Calculated defect formation energy and maximum gap near the Fermi level of hydrogen interstitials in crystals that contain oxygen

For 15 hydrogen interstitials in crystals that contain oxygen, the defect formation energy and maximum gap near the Fermi level were calculated with PBEsol using GPAW. The results are collected in the following table.

| crystal | crystal structure | defect | defect formation energy (eV) | max. gap near the Fermi level (eV) |
|---|---|---|---|---|
| Hf3TiO8 | I-42m | H interstitial, cell of 25 atoms | 2.0 | 3.370 |
| BaZrO3 | cubic perovskite | H interstitial, cell of 36 atoms | 2.0 | 3.191 |
| Al4GeO8 | C2/m | H interstitial, cell of 27 atoms | 2.3 | 3.185 |
| ZrTiO4 | I4_1/a | H interstitial, cell of 25 atoms | 1.6 | 3.157 |
| Mg3B2O6 | Pnnm | H interstitial, cell of 45 atoms | 3.1 | 3.055 |
| SiGe3N4O2 | P1 | H interstitial, cell of 31 atoms | 1.8 | 3.015 |
| Si2N2O | Cmc2_1 | H interstitial, cell of 41 atoms | 2.4 | 2.855 |
| Mg2ZnO3 | P-3m1 | H interstitial, +3% biaxial strain in the (0001) plane, cell of 25 atoms | 2.6 | 2.423 |
| TiO2 | I4_1/amd | H interstitial, cell of 31 atoms | 0.3 | 2.324 |
| WMoPb2O8 | I-4 | H interstitial, cell of 25 atoms | 0.9 | 1.887 |
| ZnHgSeSO8 | Pm | H interstitial, cell of 25 atoms | −0.1 | 1.561 |
| BiAsO4 | P2_1/c | H interstitial, cell of 25 atoms | 0.6 | 1.484 |
| MgZn2O3 | I-4m2 | H interstitial, cell of 31 atoms | 1.2 | 1.277 |
| PbGeO3 | C2/m | H interstitial, cell of 31 atoms | 0.0 | 1.076 |
| Bi2SeO2 | I4/mmm | H interstitial, cell of 26 atoms | 1.0 | 0.550 |

Crystals with a larger maximum gap near the Fermi level tend to have a higher defect formation energy as well. The tendency does not hold for the H interstitial in Hf3TiO8 and the H interstitial in Mg3B2O6. Although the maximum gap near the Fermi level of the H interstitial in Hf3TiO8 is larger (3.370 eV, compared with 3.055 eV), its defect formation energy of 2.0 eV is lower than the 3.1 eV of the H interstitial in Mg3B2O6. The H interstitial in Hf3TiO8 shows the largest maximum gap near the Fermi level, 3.370 eV, whereas the H interstitial in Bi2SeO2 shows the smallest, 0.550 eV. The 3 crystals that contain titanium have a mean maximum gap near the Fermi level of 2.950 eV, the remaining ones a mean of 2.130 eV. Although the maximum gap near the Fermi level is almost identical for the H interstitial in Mg3B2O6 and the H interstitial in SiGe3N4O2, at 3.055 eV and 3.015 eV, their defect formation energy differs markedly: 3.1 eV against 1.8 eV.

The defects are neutral, and their energies refer to atoms exchanged with the pure elements.